Crystals of space group P2/m that contain tellurium: lattice parameter b, lattice parameter a and density from calculations

What you see in the table are the lattice parameter b, lattice parameter a and density of 14 crystals of space group P2/m that contain tellurium, calculated with optB88-vdW using CP2K. The mean atomic mass is not a calculated result. It follows directly from the formula.

| crystal | mean atomic mass (u) | b (Å) | a (Å) | density (g/cm³) |
|---|---|---|---|---|
| Ge4Te2SeS | 82.09 | 4.144 | 7.161 | 5.431 |
| CaYScTe2Se2 | 83.87 | 4.220 | 6.974 | 4.710 |
| ZrNbTe2S2 | 83.91 | 3.640 | 6.355 | 5.485 |
| CaScBiTe2Se2 | 101.02 | 4.311 | 7.111 | 5.517 |
| Sn4Te2SeS | 105.13 | 4.427 | 7.672 | 5.688 |
| ZrHfTe2Se2 | 113.81 | 3.892 | 6.681 | 6.494 |
| PdMoTe4 | 118.80 | 3.778 | 6.046 | 7.249 |
| ZrSnTe4 | 120.06 | 4.042 | 6.687 | 5.903 |
| TaPtTe2Se2 | 131.53 | 3.756 | 6.512 | 8.064 |
| PtMoTe4 | 133.57 | 3.830 | 6.024 | 8.068 |
| BiSbTe3 | 142.71 | 4.451 | 7.718 | 6.660 |
| TaPtTe4 | 147.74 | 3.948 | 6.368 | 8.389 |
| Pb4Te2SeS | 149.38 | 4.525 | 7.838 | 7.565 |
| ZnHgPb6Te8 | 158.12 | 4.708 | 8.115 | 7.347 |

The lattice parameter b is largest for ZnHgPb6Te8 (4.708 Å) and smallest for ZrNbTe2S2 (3.640 Å). The lattice parameter a and the lattice parameter b mostly go up together here. Where the lattice parameter a is larger, the lattice parameter b is usually larger too. One pair that breaks the pattern is ZrNbTe2S2 and PtMoTe4. The lattice parameter a of ZrNbTe2S2 is 6.355 Å and that of PtMoTe4 is 6.024 Å, yet the lattice parameter b of ZrNbTe2S2, 3.640 Å, is smaller than the 3.830 Å of PtMoTe4.